None of the numbers below were measured. The density of states near the Fermi level and mean nearest-neighbour distance of these 10 crystals of three elements were calculated with PBEsol in VASP.

| crystal | structure | DOS within 0.2 eV of the Fermi level (states/eV per atom) | mean nearest-neighbour distance (Å) |
|---|---|---|---|
| Pt2SiGe | Pmn2_1 | 0.2 | 2.458 |
| CrAsP | C2/m | 0.3 | 2.348 |
| Cd3Cu3P4 | P-43m | 0.5 | 2.437 |
| Ta2GeSn | P3m1 | 0.5 | 2.678 |
| TiMnSi2 | Pmn2_1 | 0.5 | 2.398 |
| TiWN | I4_1md | 0.6 | 2.071 |
| Mn2GaB2 | Cmmm | 0.6 | 1.996 |
| MnWSi2 | Amm2 | 0.7 | 2.392 |
| TaWSi2 | R-3m | 0.7 | 2.505 |
| NbAl2Ni | I4/mmm | 0.8 | 2.646 |

There is no clear trend linking density of states near the Fermi level and mean nearest-neighbour distance among these crystals. No crystal in the table exceeds the mean nearest-neighbour distance of Ta2GeSn, at 2.678 Å, and none falls below that of Mn2GaB2, at 1.996 Å.